The table summarizes the formation energy, maximum zone-centre phonon frequency without LO shift and mean nearest-neighbour distance computed for 9 crystals of space group P-6m2, using the optB88-vdW method as implemented in CP2K 2026.2.

```
crystal   formation energy (eV/atom)  max. phonon at Γ, no LO shift (cm⁻¹)  mean nearest-neighbour distance (Å)
WSnS4                        −0.4994                                   399                               2.5308
WMoSe4                       −0.5931                                   334                               2.5631
TiMo3Te8                     −0.3219                                   271                               2.7841
TiMo3Se8                     −0.7370                                   328                               2.5720
PbBiAsI2                     −0.3057                                   170                               3.1340
TaNbC2                       −0.6078                                   730                               2.2396
HfVN2                        −1.4865                                   639                               2.1482
HfTiN2                       −1.9758                                   660                               2.1877
WSn3Te8                       0.0957                                   174                               3.0362
```

The formation energies range from −1.9758 eV/atom for HfTiN2 to 0.0957 eV/atom for WSn3Te8. Crystals with a higher formation energy tend to show a larger mean nearest-neighbour distance as well. An exception is provided by WSnS4 and TiMo3Se8: WSnS4 has the higher formation energy (−0.4994 eV/atom against −0.7370 eV/atom), yet its mean nearest-neighbour distance is smaller (2.5308 Å against 2.5720 Å). The 3 crystals that contain tungsten show a mean formation energy of −0.3323 eV/atom, compared with −0.9058 eV/atom for the remaining ones.